**Elastic constant C11, Young's modulus and transverse speed of sound for a set of crystals of space group P4/mmm**

Calculations with SevenNet-0 in SevenNet gave the elastic constant C11, Young's modulus and transverse speed of sound of 15 crystals of space group P4/mmm, which are listed here.

```json
[
  {"crystal": "AlCo2W", "C11 (GPa)": 239.2, "Young's modulus (GPa)": 143.86, "transverse speed of sound (km/s)": 2.2},
  {"crystal": "Ca6GeSnO2", "C11 (GPa)": 101.2, "Young's modulus (GPa)": 78.51, "transverse speed of sound (km/s)": 3.0},
  {"crystal": "SrHf2PbO6", "C11 (GPa)": 323.8, "Young's modulus (GPa)": 223.23, "transverse speed of sound (km/s)": 3.2},
  {"crystal": "Ba2NbInO6", "C11 (GPa)": 251.9, "Young's modulus (GPa)": 179.93, "transverse speed of sound (km/s)": 3.3},
  {"crystal": "BaHfSnPbO6", "C11 (GPa)": 279.8, "Young's modulus (GPa)": 208.84, "transverse speed of sound (km/s)": 3.1},
  {"crystal": "BaSrTiRuO6", "C11 (GPa)": 230.8, "Young's modulus (GPa)": 187.26, "transverse speed of sound (km/s)": 3.4},
  {"crystal": "Mg6GaSn", "C11 (GPa)": 54.4, "Young's modulus (GPa)": 21.25, "transverse speed of sound (km/s)": 1.5},
  {"crystal": "BeNiPt2", "C11 (GPa)": 332.5, "Young's modulus (GPa)": 141.80, "transverse speed of sound (km/s)": 1.8},
  {"crystal": "NaCaO2", "C11 (GPa)": 116.9, "Young's modulus (GPa)": 87.35, "transverse speed of sound (km/s)": 3.5},
  {"crystal": "NaLaSn2O6", "C11 (GPa)": 247.2, "Young's modulus (GPa)": 173.22, "transverse speed of sound (km/s)": 3.3},
  {"crystal": "NaInO", "C11 (GPa)": 59.7, "Young's modulus (GPa)": 64.71, "transverse speed of sound (km/s)": 2.3},
  {"crystal": "BaSn2PbO6", "C11 (GPa)": 257.1, "Young's modulus (GPa)": 198.06, "transverse speed of sound (km/s)": 3.2},
  {"crystal": "MgZnCd2O4", "C11 (GPa)": 203.6, "Young's modulus (GPa)": 133.48, "transverse speed of sound (km/s)": 2.8},
  {"crystal": "BaSrRu2O6", "C11 (GPa)": 191.6, "Young's modulus (GPa)": 138.62, "transverse speed of sound (km/s)": 2.8},
  {"crystal": "NaLaHf2O6", "C11 (GPa)": 310.1, "Young's modulus (GPa)": 206.24, "transverse speed of sound (km/s)": 3.3}
]
```

Where the Young's modulus is higher, the elastic constant C11 is usually higher as well. BaSrTiRuO6 and BeNiPt2 run against this tendency: BaSrTiRuO6 has the higher Young's modulus (187.26 GPa against 141.80 GPa), yet its elastic constant C11 is lower (230.8 GPa against 332.5 GPa). The elastic constant C11 ranges from 54.4 GPa for Mg6GaSn to 332.5 GPa for BeNiPt2.